Density, mean nearest-neighbour distance and formation energy of crystals of space group R3m: calculated values

The following table gives calculated values of the density, mean nearest-neighbour distance and formation energy for 8 crystals of space group R3m. All calculations were carried out with LDA in CP2K 2026.2.

| crystal | density (g/cm³) | mean nearest-neighbour distance (Å) | formation energy (eV/atom) |
|---|---|---|---|
| Si9Sn7 | 4.5 | 2.461 | 0.15 |
| Ga2SeS | 4.7 | 2.380 | −0.66 |
| In2AsP | 5.3 | 2.553 | −0.21 |
| SiGe6Sn3 | 5.5 | 2.480 | 0.07 |
| AlGa2In2Sb5 | 5.5 | 2.661 | −0.12 |
| Sb2TeSe2 | 6.4 | 2.897 | −0.20 |
| In2GeTe4 | 6.8 | 2.879 | −0.23 |
| BiAsTe2S | 7.0 | 2.850 | −0.18 |

Of all the crystals listed, BiAsTe2S had the highest density and Si9Sn7 the lowest. As a tendency, the mean nearest-neighbour distance increased along with the density across the table.

An exception was found in BiAsTe2S and Sb2TeSe2. Although the density was higher for BiAsTe2S (7.0 g/cm³) than for Sb2TeSe2 (6.4 g/cm³), the mean nearest-neighbour distance of BiAsTe2S was smaller: 2.850 Å against 2.897 Å. For the 3 crystals that contain tellurium, the mean density was 6.7 g/cm³. For the rest of the table it was 5.1 g/cm³.